Computed bulk modulus, density and minimum optical phonon frequency across crystals of three elements

We ran EAM calculations in LAMMPS 22 Jul 2025 for 10 crystals of three elements, and the table shows the resulting bulk modulus, density and minimum optical phonon frequency.

| crystal | bulk modulus (GPa) | density (g/cm³) | min. optical phonon at Γ (cm⁻¹) |
|---|---|---|---|
| CoNiCu2 (Cmmm) | 146.25 | 8.9 | 120.2 |
| TiCuW (P4/nmm) | 145.94 | 10.6 | 99.8 |
| Fe2NiPd (Pmm2) | 144.40 | 9.2 | 96.4 |
| Ni6PdPt (Pmm2) | 181.75 | 11.6 | 93.7 |
| CoCuAg2 (P4/mmm) | 134.89 | 9.6 | 92.3 |
| NiPd2Pt (Pmm2) | 220.54 | 14.0 | 82.1 |
| TaW5Mo2 (Pm) | 283.41 | 16.7 | 81.8 |
| CoNiPt2 (P3m1) | 217.06 | 16.3 | 61.3 |
| Fe2PdPt (Cmmm) | 193.84 | 13.2 | 52.0 |
| Co5CuPt2 (P3m1) | 187.41 | 12.9 | 35.1 |

The highest density in this set belongs to TaW5Mo2 (16.7 g/cm³). The lowest belongs to CoNiCu2 (8.9 g/cm³). Crystals with a higher density tend to have a higher bulk modulus as well, though not in every case. One exception is CoCuAg2. Its density is higher than that of CoNiCu2 (9.6 g/cm³ against 8.9 g/cm³), yet its bulk modulus is lower (134.89 GPa against 146.25 GPa). Averaged over the 4 crystals that contain copper, the density is 10.5 g/cm³. For the remaining crystals it is 13.5 g/cm³.